This entry lists 7 crystals of space group Imm2 that contain antimony together with their band gaps, which I obtained from PBE+D3 calculations in VASP 6.6.1. The geometries come from an earlier relaxation with PBEsol. The column with mean atomic mass is taken from the formula, not from any calculation.

```
crystal     band gap (eV)  mean atomic mass (u)
Sr2Ca2Sb2O          0.804                    74
AlGa2Sb3            0.511                    89
AlGaInSb3           0.256                    96
In2BSb3             0.000                   101
AlIn2Sb3            0.268                   104
GaIn2Sb3            0.000                   111
In2AuSb3            0.000                   132
```

Where the band gap is larger, the mean atomic mass tends to be lower, with some exceptions. Compare AlIn2Sb3 with AlGaInSb3: the first has the larger band gap (0.268 eV against 0.256 eV) and still the higher mean atomic mass (104 u against 96 u).